Worked example: volume per atom and density of crystals of space group C2/m that contain sulfur

The table below lists the calculated volume per atom and density of 10 crystals of space group C2/m that contain sulfur, obtained with PET-OMAD-S+D3(BJ) in UPET 0.3.1. Only the mean atomic mass was obtained without calculation, simply from the formula.

\begin{tabular}{lrrr}
\hline
crystal & mean atomic mass (u) & volume per atom (Å³) & density (g/cm³) \\
\hline
Mg3Bi2S2Cl8 & 55.91 & 23.002 & 4.04 \\
Mo2SeS3 & 61.18 & 16.884 & 6.02 \\
Na2In3AgS6 & 57.56 & 19.273 & 4.96 \\
MoSeS & 68.99 & 17.555 & 6.53 \\
Cd3Bi2S2Cl8 & 73.53 & 24.557 & 4.97 \\
WSeS & 98.29 & 17.779 & 9.18 \\
Sr2MgB2S6 & 37.59 & 19.686 & 3.17 \\
WMoS4 & 68.01 & 16.403 & 6.88 \\
Zn3Bi2S2Cl8 & 64.12 & 22.397 & 4.75 \\
Bi4Te3S3 & 131.49 & 28.533 & 7.65 \\
\hline
\end{tabular}

Next, set density against mean atomic mass. On the whole, the crystals with a higher density are those with a higher mean atomic mass. WMoS4 runs against this trend. Its density is higher than that of Cd3Bi2S2Cl8 (6.88 g/cm³ against 4.97 g/cm³), yet its mean atomic mass is lower (68.01 u against 73.53 u).

Comparing Cd3Bi2S2Cl8 with WMoS4, we see that Cd3Bi2S2Cl8 has the heavier atoms and yet the lower density. This follows from the room they take up, 24.557 Å³ per atom against 16.403 Å³, because density is mean atomic mass over volume per atom. Among the crystals, 3 contain selenium. Their mean density is 7.24 g/cm³, while that of the others is 5.20 g/cm³. Of all entries, WSeS shows the highest density (9.18 g/cm³), while Sr2MgB2S6 shows the lowest (3.17 g/cm³).